Crystals of space group Pmma: minimum optical phonon frequency and formation energy

The table lists the minimum optical phonon frequency and formation energy of 10 crystals of space group Pmma, calculated with SevenNet-l3i5 in SevenNet. The mean atomic mass requires no calculation beyond the formula.

| crystal | mean atomic mass (u) | min. optical phonon at Γ (cm⁻¹) | formation energy (eV/atom) |
|---|---|---|---|
| CaScAl4 | 32.2 | 114.6 | -0.3913 |
| TaNbC2 | 74.5 | 127.0 | -0.4895 |
| YScAl4 | 40.3 | 109.2 | -0.5251 |
| HfRuSi2 | 83.9 | 20.8 | -0.5493 |
| TaNbP2 | 84.0 | -84.7 | -0.6176 |
| TaNbN2 | 75.5 | 109.3 | -1.0917 |
| SnSiO4 | 35.1 | -171.8 | -1.9498 |
| LaZrNO2 | 55.2 | -226.6 | -2.5871 |
| LaHfNO2 | 72.7 | -207.8 | -2.7543 |
| TiSiO4 | 23.3 | -72.6 | -2.8932 |

In most cases, the formation energy is higher where the minimum optical phonon frequency is higher. One case against the trend: for TaNbN2 the minimum optical phonon frequency is 109.3 cm⁻¹ and the formation energy is -1.0917 eV/atom, for HfRuSi2 the minimum optical phonon frequency is 20.8 cm⁻¹ and the formation energy is -0.5493 eV/atom. The higher minimum optical phonon frequency here comes with the lower formation energy.

Phonon table: negative values mark imaginary frequencies. Any imaginary frequency indicates that the structure is not stable in this arrangement.